# Computed elastic constant C33, formation energy and maximum zone-centre phonon frequency without LO shift of crystals of space group P-6m2

Using UPET with PET-MAD-S 1.6, the elastic constant C33, formation energy and maximum zone-centre phonon frequency without LO shift were calculated for 7 crystals of space group P-6m2, and the table below presents them side by side.

```
crystal	C33 (GPa)	formation energy (eV/atom)	max. phonon at Γ, no LO shift (cm⁻¹)
CuPd2Sb	202.1	-0.12	214.2
SnPbP2	118.8	0.19	257.7
Nb2AsP	352.3	-0.96	367.1
Mg2MoP2F	197.0	-1.16	606.6
Mg2MoAs2F	161.9	-1.02	607.5
Mg2MoN2F	405.4	-1.40	646.2
HfNb2VN4	594.4	-1.42	679.3
```

If we order the crystals by maximum zone-centre phonon frequency without LO shift, we see that those with a higher maximum zone-centre phonon frequency without LO shift mostly have a lower formation energy, though not in every case. SnPbP2 and CuPd2Sb run against this tendency. SnPbP2 has the higher maximum zone-centre phonon frequency without LO shift (257.7 cm⁻¹ against 214.2 cm⁻¹), while its formation energy of 0.19 eV/atom is higher than the -0.12 eV/atom of CuPd2Sb. Along Mg2MoN2F -1.40 eV/atom, Mg2MoP2F -1.16 eV/atom, Mg2MoAs2F -1.02 eV/atom, where only one element changes down its group, the formation energy increases from each crystal to the next.

Whether all of these crystals can be made is not something calculations of this kind can show, and a number of them exist only on paper.